Computed lattice parameter a and elastic constant C13 for crystals of space group R3m that contain phosphorus

For 10 crystals of space group R3m that contain phosphorus I ran LDA calculations in SIESTA to get the lattice parameter a and elastic constant C13. The values are in the table.

| crystal | a (Å) | C13 (GPa) |
|---|---|---|
| SnPbP2 | 3.99 | 12.00 |
| AlSbP2 | 3.84 | 15.59 |
| Al2AsP | 3.93 | 41.69 |
| In2AsP | 4.21 | 36.51 |
| Mg2PBr | 4.25 | 16.80 |
| Zn2PBr | 3.94 | 17.01 |
| Al2PN | 3.43 | 68.39 |
| GaInP2 | 3.98 | 40.94 |
| InBPN | 3.35 | 64.72 |
| B2PN | 2.88 | 77.74 |

On the whole the lattice parameter a falls as the elastic constant C13 rises, with some exceptions. One exception is In2AsP: its elastic constant C13 is higher than that of AlSbP2 (36.51 GPa against 15.59 GPa), yet its lattice parameter a is larger (4.21 Å against 3.84 Å). The elastic constant C13 runs from 12.00 GPa for SnPbP2 up to 77.74 GPa for B2PN. Averaged over the 3 crystals that contain nitrogen, the elastic constant C13 is 70.28 GPa. For the rest it is 25.79 GPa.